## Properties of crystals that contain tantalum: formation energy, mean nearest-neighbour distance and density

In the following table, 9 crystals that contain tantalum are compared by their formation energy, mean nearest-neighbour distance and density, as calculated with PBE in SIESTA. No calculation is involved in the mean atomic mass, which is obtained from the formula of each crystal.

| crystal | formation energy (eV/atom) | mean atomic mass (u) | mean nearest-neighbour distance (Å) | density (g/cm³) |
|---|---|---|---|---|
| ZrTaSi4 (F222) | -0.5168 | 64.09 | 2.60 | 6.82 |
| Zr3TaSi4 (Pm) | -0.8144 | 70.87 | 2.58 | 6.86 |
| ZrTaGe2 (Pmmm) | -0.3031 | 104.36 | 2.72 | 9.46 |
| LaTa2AlS8 (C2) | -1.1115 | 65.36 | 2.40 | 4.64 |
| TiTa2N3 (P-6m2) | -1.4811 | 75.30 | 2.20 | 11.79 |
| BaTaS3 (P6_3/mmc) | -1.6309 | 82.89 | 2.69 | 5.75 |
| TaAlO4 (P2/c) | -2.9243 | 45.32 | 1.92 | 7.28 |
| Ta2VSi6 (C222) | -0.4665 | 64.59 | 2.54 | 7.58 |
| TaVW2 (P2/m) | -0.0571 | 149.89 | 2.72 | 15.52 |

In most cases, a crystal with a higher mean atomic mass than another also has the larger mean nearest-neighbour distance of the two. The tendency does not hold for TiTa2N3 and ZrTaSi4: TiTa2N3 has the higher mean atomic mass of the two, 75.30 u against 64.09 u, but its mean nearest-neighbour distance, 2.20 Å, is smaller than that of ZrTaSi4, 2.60 Å.

With PBE, calculated volumes tend to be slightly too large, which makes densities slightly too low.